Here you find calculated band gap, elastic constant C11 and formation energy for 8 crystals of space group R-3m that contain oxygen. The method is PBEsol, and the program is the unnamed code.

\begin{tabular}{lrrr}
\hline
crystal & band gap (eV) & C11 (GPa) & formation energy (eV/atom) \\
\hline
MoGeO2 & 0.00 & 308.2 & -1.3227 \\
LiNiO2 & 0.00 & 228.9 & -1.1052 \\
AlInAu2O4 & 0.00 & 205.7 & -1.3821 \\
InCuO2 & 0.37 & 178.1 & -1.1552 \\
RbBiO2 & 0.76 & 139.4 & -1.2910 \\
PtSnO2 & 0.00 & 137.3 & -0.6679 \\
Ca2AuBrO2 & 2.77 & 99.2 & -2.1140 \\
Na3AgO2 & 1.33 & 54.3 & -0.8474 \\
\hline
\end{tabular}

Of all crystals in the table, MoGeO2 has the highest elastic constant C11 (308.2 GPa). Na3AgO2 has the lowest elastic constant C11 (54.3 GPa). Crystals with a larger band gap tend to have a lower elastic constant C11. Compare InCuO2 (band gap 0.37 eV, elastic constant C11 178.1 GPa) with PtSnO2 (band gap 0.00 eV, elastic constant C11 137.3 GPa). InCuO2 has the larger band gap, yet the higher elastic constant C11.